### Lattice parameter a and density across crystals of space group Im-3m

The table covers 17 crystals of space group Im-3m. Each row gives the lattice parameter a and density as calculated with PBE in the unnamed plane-wave code.

| crystal | a (Å) | density (g/cm³) |
|---|---|---|
| Al3FeCo4 | 5.70 | 6.68 |
| Al3GaCo4 | 5.72 | 6.87 |
| Ti4Fe3Co | 5.92 | 6.68 |
| Ti4FeCo3 | 5.96 | 6.66 |
| Al3Ru4Ge | 6.01 | 8.55 |
| Au3W5 | 6.44 | 18.81 |
| Sc4AlCu3 | 6.60 | 4.59 |
| Au7Mo | 6.62 | 16.90 |
| Y3ScRh4 | 6.77 | 7.74 |
| Y3ScAu4 | 7.12 | 10.12 |
| In7Mo | 7.30 | 7.68 |
| LaY3Al4O12 | 7.48 | 5.61 |
| Y3Mg4Sc | 7.51 | 3.20 |
| InSb7 | 7.59 | 7.36 |
| WMo3O12 | 7.64 | 4.95 |
| Zr4Co7Ge6 | 7.88 | 8.23 |
| Ba3SrZr4O12 | 8.43 | 5.86 |

In this table the lattice parameter a and the density show no clear relation. A close match in lattice parameter a does not mean a close density. Sc4AlCu3 and Au7Mo have 6.60 Å and 6.62 Å, but 4.59 g/cm³ and 16.90 g/cm³.